**Films with (010) faces that contain selenium: minimum direct gap, surface energy and ionisation energy**

The table lists minimum direct gap, surface energy and ionisation energy for 6 films with (010) faces that contain selenium. All values were calculated at the PBEsol level with GPAW.

| crystal | crystal structure | film | minimum direct gap (eV) | surface energy (J/m²) | ionisation energy (eV) |
|---|---|---|---|---|---|
| RbBSe3(010) | P2_1/c | 12.3 Å | 1.79 | 0.12 | 3.8 |
| Hg2TeSe(010) | Pmc2_1 | 7.7 Å | 0.44 | 0.15 | 4.9 |
| Ge5Te2Se2S(010) | Cm | 8.0 Å | 0.70 | 0.31 | 4.8 |
| Hg2SeS(010) | Cm | 10.6 Å | 0.73 | 0.18 | 5.5 |
| GaAgTeSe(010) | Cc | 12.9 Å | 1.10 | 0.30 | 5.3 |
| Ag2Se(010) | Cmcm | 15.5 Å | 0.59 | 0.23 | 5.1 |

Minimum direct gap and surface energy show no clear relation in this table. Of all entries, RbBSe3(010) has the largest minimum direct gap, at 1.79 eV, and Hg2TeSe(010) the smallest, at 0.44 eV.